## Calculated values of surface energy and mean nearest-neighbour distance across films that contain zinc

Each row of the table corresponds to one of 11 films that contain zinc and gives its surface energy and mean nearest-neighbour distance. The values were calculated with PET-OMAD-S using UPET.

```
crystal            crystal structure    film  surface energy (J/m²)  mean nearest-neighbour distance (Å)
Zn2CdSe3(11-20)                 P3m1   6.2 Å                  0.373                               2.4296
Zn4CdS5(100)                   I-4m2   3.9 Å                  0.400                               2.2616
CaZn2Ge2(100)                 P4/nmm   8.5 Å                  0.772                               2.6031
ZnO(10-10)                  wurtzite  14.2 Å                  0.991                               1.9273
ZnF2(110)                     rutile   6.8 Å                  0.429                               1.9655
ZnCdTe2(11-20)                  P3m1   4.5 Å                  0.218                               2.6162
Mg3Zn2O5(001)                   Immm  22.7 Å                  1.661                               2.0847
ZnCu2PbS4(100)                   I-4   8.3 Å                  0.392                               2.2817
ZnCd3HgTe5(11-20)                R3m   4.6 Å                  0.206                               2.6936
Zn4HgTe5(11-20)                  R3m   8.7 Å                  0.254                               2.6101
HgZnTe2(11-20)                   R3m   6.6 Å                  0.227                               2.6441
```

As a rule, though not without exceptions, the crystals whose surface energy is higher are those whose mean nearest-neighbour distance is smaller. Set against Zn4CdS5(100), CaZn2Ge2(100) breaks the pattern: with 0.772 J/m² its surface energy is higher than the 0.400 J/m² of Zn4CdS5(100), but with 2.6031 Å its mean nearest-neighbour distance is larger than the 2.2616 Å of Zn4CdS5(100). Among the crystals listed, the largest mean nearest-neighbour distance belongs to ZnCd3HgTe5(11-20) (2.6936 Å) and the smallest mean nearest-neighbour distance to ZnO(10-10) (1.9273 Å).